Each row is one of 8 point defects in crystals that contain zirconium. The columns hold the defect formation energy, maximum shift of a host atom and outward shift of the neighbours. We calculated them in MACE 0.3.16 with MACE-MPA-0.

<table>
<tr><th>crystal</th><th>crystal structure</th><th>defect</th><th>defect formation energy (eV)</th><th>max. shift of a host atom (Å)</th><th>mean outward shift of neighbours (Å)</th></tr>
<tr><td>ZrHfN2</td><td>P4/nmm</td><td>Hf-on-Zr antisite, cell of 32 atoms</td><td>-0.18</td><td>0.06</td><td>-0.05</td></tr>
<tr><td>Zr3NbC4</td><td>R-3m</td><td>Nb-on-Zr antisite (site 2 of 2), cell of 32 atoms</td><td>0.56</td><td>0.04</td><td>-0.04</td></tr>
<tr><td>ZrO2</td><td>P2_1/c</td><td>O vacancy (4-fold site), cell of 23 atoms</td><td>0.79</td><td>0.07</td><td>0.04</td></tr>
<tr><td>ZrAl6W</td><td>C2/m</td><td>Zr-on-Al antisite (next to 8 Al, 2 W and 2 Zr), +1% biaxial strain in the (001) plane, cell of 24 atoms</td><td>0.81</td><td>0.19</td><td>0.05</td></tr>
<tr><td>ZrHfAl2Ni2</td><td>P-62m</td><td>Ni vacancy (site 3 of 3), cell of 35 atoms</td><td>1.75</td><td>0.11</td><td>-0.10</td></tr>
<tr><td>ZrHf2Si3N8</td><td>P1</td><td>Si-on-Hf antisite (site 1 of 2), cell of 28 atoms</td><td>2.25</td><td>0.35</td><td>-0.21</td></tr>
<tr><td>ZrHf2TiO8</td><td>Pm</td><td>O vacancy (next to 1 Ti), cell of 23 atoms</td><td>5.46</td><td>0.33</td><td>0.20</td></tr>
<tr><td>Zr3GeO8</td><td>I-42m</td><td>Zr vacancy (8-fold site), cell of 47 atoms</td><td>15.94</td><td>0.31</td><td>0.19</td></tr>
</table>

In most cases a larger maximum shift of a host atom goes with a higher defect formation energy. The tendency does not always hold. For the Si-on-Hf antisite in ZrHf2Si3N8 the maximum shift of a host atom is 0.35 Å, for the Zr vacancy in Zr3GeO8 it is 0.31 Å. The defect formation energy of the Si-on-Hf antisite in ZrHf2Si3N8 is 2.25 eV, which is lower than the 15.94 eV of the Zr vacancy in Zr3GeO8.

A note on the defects: they carry no charge, and their energies assume atoms are exchanged with the pure elements.